Below you will find lattice parameter b and lattice parameter a of 6 crystals of space group C222. The numbers come from PBEsol+U calculations run in SIESTA.

| crystal | b (Å) | a (Å) |
|---|---|---|
| ZrSi2O6 | 9.88 | 5.20 |
| Zr2HfTiO8 | 10.41 | 5.58 |
| ZrHfTi2O8 | 10.13 | 5.52 |
| ZrHf2TiO8 | 10.33 | 5.58 |
| TiSi2O6 | 9.46 | 5.16 |
| Si2GeO6 | 9.00 | 5.15 |

The 3 crystals that contain silicon have a mean lattice parameter a of 5.17 Å, against 5.56 Å for the rest. Sorting by lattice parameter a mostly sorts by lattice parameter b as well: crystals with a larger lattice parameter a generally show a larger lattice parameter b.